Density, formation energy and minimum direct gap of crystals of space group I4/mmm that contain nitrogen

The table below lists the density, formation energy and minimum direct gap of 8 crystals of space group I4/mmm that contain nitrogen, all calculated with r2SCAN in the unnamed code.

| crystal | density (g/cm³) | formation energy (eV/atom) | minimum direct gap (eV) |
|---|---|---|---|
| YIn4N5 | 7.9 | -0.327 | 0.5 |
| YGaIn2N4 | 7.4 | -0.445 | 0.9 |
| YAl2GaN4 | 5.3 | -0.949 | 2.3 |
| Sc3In2N5 | 6.1 | -1.243 | 1.0 |
| YSc2InN4 | 5.8 | -1.491 | 1.1 |
| YSc2GaN4 | 5.3 | -1.513 | 0.9 |
| Sc3GaN4 | 4.9 | -1.634 | 1.0 |
| YSc2AlN4 | 4.7 | -1.761 | 0.8 |

The highest density in the table belongs to YIn4N5 (7.9 g/cm³), the lowest to YSc2AlN4 (4.7 g/cm³). On the whole, the density is higher where the formation energy is higher. This is a tendency, not a strict law. One departure from the rule is found in YAl2GaN4, whose formation energy of -0.949 eV/atom is higher than the -1.491 eV/atom of YSc2InN4, while its density of 5.3 g/cm³ is lower than the 5.8 g/cm³ of YSc2InN4. The 4 crystals that contain indium have a mean density of 6.8 g/cm³, the others one of 5.0 g/cm³. Along the series YSc2AlN4 4.7 g/cm³, YSc2GaN4 5.3 g/cm³, YSc2InN4 5.8 g/cm³, in which a single element moves down its group, the density goes up with every step.